The following table collects calculated densities of states near the Fermi level for 20 crystals of three elements. We obtain them with PBE+D3(BJ) in VASP. We use crystal structures that PBEsol relaxed beforehand. The calculations do not produce the mean atomic mass. It follows from the formula.

```
crystal	structure	DOS within 0.2 eV of the Fermi level (states/eV per atom)	mean atomic mass (u)
SrCu2Ge2	I4/mmm	0.313	72.0
In2BiP	R3m	0.153	117.4
Ba2CuO3	Immm	0.117	64.4
BaSrSi4	I-4m2	0.294	56.2
GeSn2Pb3	Imm2	0.187	155.3
ZnAl4Cu	I422	0.277	39.5
GePb3C2	Imm2	0.163	119.7
Cu5TeS4	Cm	0.751	57.4
Ba3Al2Si2	Immm	0.516	74.6
GeSn2C	R3m	0.193	80.5
LiMgBi	half-Heusler	0.253	80.1
Al4PN3	P3m1	0.057	22.6
Si3GeC2	Imm2	0.131	30.2
Ca3La3Sn2	Pmmm	0.998	96.8
Si2GeC	Pmn2_1	0.134	35.2
BeGeAs2	R3m	0.052	57.9
SiGe2Sn	R3m	0.046	73.0
Ga2PN	R3m	0.077	46.1
GeSn3C2	Imm2	0.097	75.5
Hg2AsI	R3m	0.088	150.8
```

In this table, the density of states near the Fermi level and the mean atomic mass show no clear relation. Of all entries, Ca3La3Sn2 has the highest density of states near the Fermi level, at 0.998 states/eV per atom, and SiGe2Sn the lowest density of states near the Fermi level, at 0.046 states/eV per atom.